### Crystals that contain hafnium compared by densities of states near the Fermi level

None of the values in this table are measured. The densities of states near the Fermi level of these 7 crystals that contain hafnium come from PW91 calculations carried out in FLEUR. Keep in mind that the structures were not relaxed with the same method: the relaxation was done with PBEsol. Do not confuse the mean atomic mass with the calculated values. It is taken from the formula.

\begin{tabular}{lrrr}
\hline
crystal & structure & mean atomic mass (u) & DOS within 0.2 eV of the Fermi level (states/eV per atom) \\
\hline
HfMo2 & cubic Laves & 123 & 0.53 \\
HfZn2 & cubic Laves & 103 & 1.13 \\
ZrHfSi2Ge2 & C2 & 79 & 0.31 \\
HfVWC3 & P3m1 & 75 & 0.46 \\
Zr3Hf2N5 & R-3m & 70 & 0.34 \\
HfV2Si3 & Cmmm & 61 & 0.61 \\
ZrHfTi2Si4 & Pmmm & 60 & 0.54 \\
\hline
\end{tabular}

If you look for a link between density of states near the Fermi level and mean atomic mass in these data, you will not find a clear one. The highest density of states near the Fermi level in the table belongs to HfZn2, at 1.13 states/eV per atom, and the lowest to ZrHfSi2Ge2, at 0.31 states/eV per atom.